The band gaps given below for 16 crystals that contain iodine come from calculations with PBE0 in the unnamed code. The mean atomic mass listed in the table is taken from the formula rather than from the calculations.

```
crystal         structure  band gap (eV)  mean atomic mass (u)
CsSnI3   cubic perovskite            1.2                126.46
CsSnI3             P4/mbm            1.5                126.46
Cs2SnI6             Fm-3m            1.6                127.33
AgI             rock salt            2.5                117.39
Tl4HgI6            P4/mnc            2.7                161.77
CuI              wurtzite            3.3                 95.22
PbI2               P6_3mc            3.6                153.67
MnI2            CdI2 type            3.9                102.91
KI              CsCl type            5.0                 83.00
NaI             rock salt            5.3                 74.95
NaI           zinc blende            5.5                 74.95
KI              NiAs type            5.5                 83.00
KI            zinc blende            5.6                 83.00
KI              rock salt            5.6                 83.00
BaFI               P4/nmm            5.7                 94.41
LiI             rock salt            6.0                 66.92
```

The band gap is largest for LiI (6.0 eV) and smallest for CsSnI3 (cubic perovskite) (1.2 eV). The band gap tends to run against the mean atomic mass, being smaller for most crystals whose mean atomic mass is higher. A counterexample is BaFI, whose mean atomic mass (94.41 u) is higher than that of NaI (rock salt) (74.95 u) but whose band gap (5.7 eV) is larger than the value for NaI (rock salt) (5.3 eV). CuI and BaFI have nearly the same mean atomic mass (95.22 u and 94.41 u), yet their band gap differs clearly, 3.3 eV against 5.7 eV.